## Table of Young's modulus, volume per atom, formation energy and minimum optical phonon frequency for crystals of space group C2/m

We calculated the Young's modulus, volume per atom, formation energy and minimum optical phonon frequency of 6 crystals of space group C2/m with PBEsol. The calculations were run in the unnamed code. The results are in the table.

```
crystal,Young's modulus (GPa),volume per atom (Å³),formation energy (eV/atom),min. optical phonon at Γ (cm⁻¹)
Cs2CuAuO2,16.71,27.424,-0.91,30.4
SrScC4,108.67,13.931,-0.01,130.4
HfGeO4,93.02,12.786,-2.55,79.6
TaCo5,274.95,11.317,-0.08,136.3
Sc2Al2InN5,343.90,10.356,-1.21,160.7
TaCo2N3,264.91,8.733,-0.25,-71.1
```

The Young's modulus and the volume per atom tend to move in opposite directions. A crystal with a higher Young's modulus usually has a smaller volume per atom. Compare SrScC4 with HfGeO4. The Young's modulus is higher for SrScC4 (108.67 GPa) than for HfGeO4 (93.02 GPa). But the volume per atom of SrScC4 (13.931 Å³) is larger than that of HfGeO4 (12.786 Å³). In the table, the volume per atom ranges from 8.733 Å³ for TaCo2N3 to 27.424 Å³ for Cs2CuAuO2. So Cs2CuAuO2 has the largest volume per atom and TaCo2N3 the smallest volume per atom. Some frequencies in the table are negative. These are imaginary frequencies. They show that the structure is not stable in this form.